Each row of the table corresponds to one of 11 sheets that contain sulfur and gives its effective hole mass and band gap. The values were calculated with r2SCAN+D3(BJ) using VASP.

| crystal | form | hole mass (mₑ) | band gap (eV) |
|---|---|---|---|
| MnS2 | single layer | 1.704 | 0.8 |
| Mo3TeSeS4 | 2 layers | 1.523 | 1.0 |
| W3SeS5 | 2 layers | 1.035 | 1.4 |
| MoS2 | 5 layers | 0.718 | 1.1 |
| Mo4Se5S3 | single layer | 0.584 | 1.6 |
| WMo2Se3S3 | single layer | 0.531 | 1.7 |
| SnS2 | single layer | 0.453 | 2.0 |
| Sn4TeSe4S3 | 2 layers | 0.435 | 0.9 |
| Hf2Sn2Se5S3 | 2 layers | 0.356 | 1.1 |
| Sn4Se7S | 2 layers | 0.350 | 1.1 |
| TiSn2S6 | 2 layers | 0.337 | 0.8 |

The band gaps do not follow the effective hole masses in any clear way across this set.